I ran PET-OMAD-S calculations in UPET 0.3.1 on 10 crystals of three elements, and the table below collects their mean nearest-neighbour distance, bulk modulus and elastic constant C11.

| crystal | structure | mean nearest-neighbour distance (Å) | bulk modulus (GPa) | C11 (GPa) |
|---|---|---|---|---|
| BaMgSi | P4/nmm | 3.004 | 32.9 | 76 |
| Ga4In3Sb7 | R3m | 2.692 | 43.8 | 77 |
| Sc3Si2Cl | P-3m1 | 2.658 | 60.6 | 90 |
| Ga4SbAs3 | I-42m | 2.478 | 59.6 | 93 |
| Ga5InAs6 | P3m1 | 2.470 | 61.1 | 108 |
| Ca3GeN | Pm-3m | 2.573 | 58.5 | 120 |
| ZrZnAg2 | Heusler | 2.815 | 115.8 | 125 |
| Hf3Bi2S3 | P-62m | 2.618 | 79.3 | 166 |
| Hf3Si3N8 | P31c | 1.819 | 161.5 | 211 |
| Sc6GaN7 | R-3m | 2.210 | 191.5 | 391 |

Crystals with a larger mean nearest-neighbour distance mostly have a lower elastic constant C11, though not in every case. Compare ZrZnAg2 with Ga4SbAs3: ZrZnAg2 has the larger mean nearest-neighbour distance (2.815 Å versus 2.478 Å), but an elastic constant C11 (125 GPa) that is higher than that of Ga4SbAs3 (93 GPa). Of all entries, BaMgSi shows the largest mean nearest-neighbour distance, 3.004 Å. At the other end is Hf3Si3N8, with 1.819 Å.